Surface energy and ionisation energy across films that contain selenium

For 16 films that contain selenium we calculated the surface energy and ionisation energy with PBEsol in Quantum ESPRESSO 7.5, and the results are gathered in the table below.

| crystal | crystal structure | film | surface energy (J/m²) | ionisation energy (eV) |
|---|---|---|---|---|
| Sn2Pb3Te3Se2(010) | Imm2 | 6.3 Å | 0.17 | 4.002 |
| Pb2SeS(100) | Pmn2_1 | 6.4 Å | 0.52 | 4.486 |
| CdSnTeSe(11-20) | R3m | 8.5 Å | 0.30 | 4.521 |
| OsSbSe(100) | P2_1/c | 11.7 Å | 1.36 | 4.741 |
| Ge4TeSeS2(010) | Cm | 5.9 Å | 0.41 | 4.819 |
| Pb3TeSeS(100) | I4mm | 4.4 Å | 0.22 | 4.877 |
| Hg3Te2Se(100) | I-4m2 | 9.1 Å | 0.18 | 4.985 |
| Be4CdSe5(100) | I-4m2 | 3.7 Å | 0.41 | 5.177 |
| Zn5TeSe2S2(100) | Imm2 | 4.0 Å | 0.34 | 5.197 |
| BaSeS(010) | Cc | 4.8 Å | 0.42 | 5.297 |
| Zn3Hg2SeS4(010) | Imm2 | 5.9 Å | 0.41 | 5.356 |
| In2SeS(100) | Pmn2_1 | 4.0 Å | 0.17 | 5.487 |
| ZnCdSeS(11-20) | R3m | 6.1 Å | 0.44 | 5.785 |
| Cd2SeS(11-20) | R3m | 4.2 Å | 0.31 | 5.831 |
| Zn5SeS4(010) | Cm | 5.7 Å | 0.53 | 5.918 |
| MgCd3Se2S2(010) | Cm | 4.2 Å | 0.35 | 6.032 |

In this table the surface energy and the ionisation energy show no clear relation to each other.